Table of outward shift of the neighbours, defect formation energy and maximum shift of a host atom for point defects in crystals that contain oxygen

For each of 7 point defects in crystals that contain oxygen, the table gives outward shift of the neighbours, defect formation energy and maximum shift of a host atom. The values come from calculations with SevenNet-l3i5, carried out in SevenNet.

| crystal | crystal structure | defect | mean outward shift of neighbours (Å) | defect formation energy (eV) | max. shift of a host atom (Å) |
|---|---|---|---|---|---|
| ScGa2InO6 | R3 | Sc vacancy, cell of 39 atoms | 0.148 | 12.2 | 0.4 |
| Sn3PbO8 | Cmmm | O vacancy (site 1 of 3), cell of 23 atoms | 0.039 | 2.3 | 0.5 |
| PdN2O6 | – | O vacancy (site 1 of 3), sheet, cell of 35 atoms | -0.023 | 0.7 | 0.1 |
| TiNbO4 | P-42_1m | Ti-on-Nb antisite, cell of 24 atoms | -0.030 | -1.9 | 0.1 |
| Mg3ZnO4 | Cmmm | Mg-on-Zn antisite, −1% biaxial strain in the (001) plane, cell of 32 atoms | -0.030 | -2.8 | 0.0 |
| Ga4GeO8 | C2/m | O vacancy (next to 4 Ga), cell of 25 atoms | -0.058 | 4.6 | 0.5 |
| Mg4HfTiO8 | C2/m | Ti-on-Mg antisite (4-fold site), cell of 28 atoms | -0.102 | 1.1 | 0.2 |

The table shows a tendency for the maximum shift of a host atom to be larger in crystals whose defect formation energy is higher. Against the trend, the Sc vacancy in ScGa2InO6, although its defect formation energy (12.2 eV) is higher than that of the O vacancy in Sn3PbO8 (2.3 eV), has a maximum shift of a host atom of 0.4 Å, which is smaller than the 0.5 Å of the O vacancy in Sn3PbO8. All defects are in the neutral charge state, and their energies are given for exchange of atoms with the pure elements.